### Worked example: mean nearest-neighbour distance, band gap and formation energy of crystals that contain oxygen

Using VASP 6.6.1 with PBEsol, mean nearest-neighbour distance, band gap and formation energy were computed for 11 crystals that contain oxygen, and these values make up the table below. Only the mean atomic mass was obtained without calculation, simply from the formula. With PBEsol, calculated band gaps usually come out smaller than the measured values.

```
crystal       structure  mean nearest-neighbour distance (Å)  band gap (eV)  mean atomic mass (u)  formation energy (eV/atom)
GaInCu2W4O16         C2                                 1.89            0.7                  54.3                      −1.884
Zr5HfSi2O16       I-4m2                                 1.90            3.9                  39.4                      −3.389
YTaO4              C2/m                                 1.97            3.8                  55.6                      −3.287
GaCd2AgO4          Aem2                                 1.99            0.0                  58.3                      −1.092
Na3Fe3GeO8         P2/m                                 2.01            0.0                  29.1                      −1.525
TiSn3O8             R-3                                 2.02            2.0                  44.3                      −2.003
ZrNiO3              R3c                                 2.03            1.2                  39.6                      −2.341
LaYSc2O6          I-42m                                 2.12            3.2                  41.4                      −3.537
BaSrWMoO6          P4mm                                 2.14            0.0                  60.1                      −2.514
Ca2HfSnO6        P4/mmm                                 2.18            2.9                  47.3                      −2.781
Na6AgAuO2         Fm-3m                                 2.48            0.7                  47.5                      −0.705
```

No clear connection between band gap and mean nearest-neighbour distance can be read from these values. At the top of the range stands Na6AgAuO2, with a mean nearest-neighbour distance of 2.48 Å. At the bottom stands GaInCu2W4O16, with 1.89 Å.